Lattice parameter a, lattice parameter b and minimum optical phonon frequency of crystals of space group Cmme

Below are the lattice parameter a, lattice parameter b and minimum optical phonon frequency of 7 crystals of space group Cmme. All values were calculated with EAM, using LAMMPS 22 Jul 2025.

| crystal | a (Å) | b (Å) | min. optical phonon at Γ (cm⁻¹) |
|---|---|---|---|
| Fe2Ni | 2.955 | 3.9108 | -44.58 |
| CoCu | 2.705 | 4.1585 | -63.20 |
| WMo3 | 3.155 | 4.4629 | 54.01 |
| WMo | 3.160 | 4.4692 | 101.61 |
| TaW | 3.211 | 4.5643 | 69.47 |
| AgMo | 3.150 | 4.5753 | 29.55 |
| TiW | 3.169 | 4.5771 | 63.69 |

In most cases, a crystal whose minimum optical phonon frequency is higher also has a larger lattice parameter a. Compare WMo with TaW: the minimum optical phonon frequency is 101.61 cm⁻¹ and 69.47 cm⁻¹, so WMo has the higher minimum optical phonon frequency. The lattice parameter a of WMo (3.160 Å) is nevertheless smaller than that of TaW (3.211 Å).

The table reports imaginary frequencies as negative values. A structure with at least one of them is not stable in the form shown.